Calculated density, band gap and mean nearest-neighbour distance of crystals of space group R32

This table holds calculated values of the density, band gap and mean nearest-neighbour distance for 8 crystals of space group R32. All calculations used PBEsol and were run in VASP 6.6.1.

```
crystal,density (g/cm³),band gap (eV),mean nearest-neighbour distance (Å)
Cr6As5P,6.7,0.0,2.39
KLiBi2O6,6.8,0.2,2.15
ZrAl2PbO6,7.1,2.1,1.97
SnSiO3,5.8,0.0,1.92
AlGa3O6,5.8,3.3,1.91
SrTiAl2O6,4.7,1.9,1.91
KCd2BO3F2,3.4,2.2,1.88
SiO2,2.1,5.6,1.62
```

In most cases, the crystal with the larger band gap has the smaller mean nearest-neighbour distance. An example that does not fit is KLiBi2O6, whose band gap (0.2 eV) is larger than that of SnSiO3 (0.0 eV), although its mean nearest-neighbour distance (2.15 Å) is larger than that of SnSiO3 (1.92 Å).